Crystals that contain selenium: elastic constant C11 and elastic constant C33

For 10 crystals that contain selenium I calculated the elastic constant C11 and elastic constant C33 with PBEsol, running the calculations in VASP 6.6.1. The table lists the results.

```
crystal,C11 (GPa),C33 (GPa)
ZnBeTeSe (R3m),113.3,126.2
Y4AsPSe3 (P-6m2),93.0,106.4
AlAgSe2 (R-3m),88.5,233.8
MgCd2SeS2 (P3m1),84.5,89.3
Cd4HgSe4S (R3m),78.4,83.7
PtSn3SeS7 (R3m),74.5,104.2
SrSe2 (I4/mcm),73.5,76.3
ZnCd5Te4Se2 (P3m1),66.2,79.2
LiSiBSe4 (I-4),65.2,52.4
Cs2Se (P6_3/mmc),31.8,22.2
```

In this table ZnBeTeSe reaches the highest elastic constant C11, 113.3 GPa, while Cs2Se has the lowest elastic constant C11, 31.8 GPa. On the whole, a higher elastic constant C11 goes with a higher elastic constant C33 in this table. Against this tendency, the elastic constant C33 of ZnBeTeSe (126.2 GPa) is lower than that of AlAgSe2 (233.8 GPa), although ZnBeTeSe has a higher elastic constant C11 (113.3 GPa against 88.5 GPa).